Net spin moment per atom and density of states near the Fermi level in a set of films with (0001) faces that contain nickel

The table below lists the net spin moment per atom and density of states near the Fermi level of 9 films with (0001) faces that contain nickel, and every value in it was calculated with LDA in FLEUR MaX-R8.1. Before these calculations, the crystal structures had already been relaxed with a different method, PBEsol.

| crystal | crystal structure | film | net moment per atom (μB) | DOS within 0.2 eV of the Fermi level (states/eV per atom) |
|---|---|---|---|---|
| Ni(0001) | – | 10 Å, Ni at the surface | 0.624 | 2.020 |
| NiPt2(0001) | CdI2 type | 12.9 Å | 0.461 | 1.676 |
| CoNi3(0001) | P6_3/mmc | 4.0 Å | 0.900 | 1.570 |
| CoNiRu(0001) | – | 12 Å, Ru at the surface | 0.543 | 1.447 |
| CoNi2(0001) | – | 12 Å, Ni at the surface | 0.973 | 1.335 |
| Ni3Au2(0001) | – | 10 Å, Au at the surface | 0.332 | 1.333 |
| Ni3Cu2(0001) | – | 10 Å, Cu at the surface | 0.290 | 1.331 |
| CoNiPt(0001) | – | 12 Å, Pt at the surface | 0.859 | 1.164 |
| CoNiCu(0001) | – | 12 Å, Cu at the surface | 0.717 | 1.059 |

Of all the crystals listed, CoNi2(0001) has the largest net spin moment per atom (0.973 μB) and Ni3Cu2(0001) the smallest (0.290 μB). It is worth checking whether the density of states near the Fermi level and the net spin moment per atom are related, but in this table there is no clear connection between them. Two crystals can be alike in one property and quite different in another. CoNi2(0001) and Ni3Au2(0001) have nearly the same density of states near the Fermi level, 1.335 states/eV per atom and 1.333 states/eV per atom, but their net spin moment per atom differs clearly, at 0.973 μB and 0.332 μB. Among the crystals listed, 5 contain cobalt. Their net spin moment per atom averages 0.798 μB, compared with 0.427 μB for the others.